I calculated the band gaps of 6 crystals that contain gallium with LDA, running Quantum ESPRESSO 7.5, and set out the values in the table below. The geometries come from an earlier relaxation with PBEsol. Unlike the other columns, the mean atomic mass requires no calculation of the kind described here, since it is fixed by the formula.

```
crystal      structure  band gap (eV)  mean atomic mass (u)
AlGaB2N4          Amm2            3.0                    22
Sc2AlGa3N6        P3m1            1.3                    34
AlGa2InAsP3       Imm2            0.7                    56
Al2Ga2InSb5       Imm2            0.2                    92
AlGaMo6           Pm-3            0.0                    84
Ga8Sb3As4N        P3m1            0.0                    77
```

By and large, band gap and mean atomic mass run against each other in this table. A counterexample: Al2Ga2InSb5 (band gap 0.2 eV, mean atomic mass 92 u) and Ga8Sb3As4N (band gap 0.0 eV, mean atomic mass 77 u). The band gap of Al2Ga2InSb5 is larger, yet its mean atomic mass is higher. Averaged over the 3 crystals that contain nitrogen, the band gap is 1.4 eV. For the remaining crystals the mean is 0.3 eV.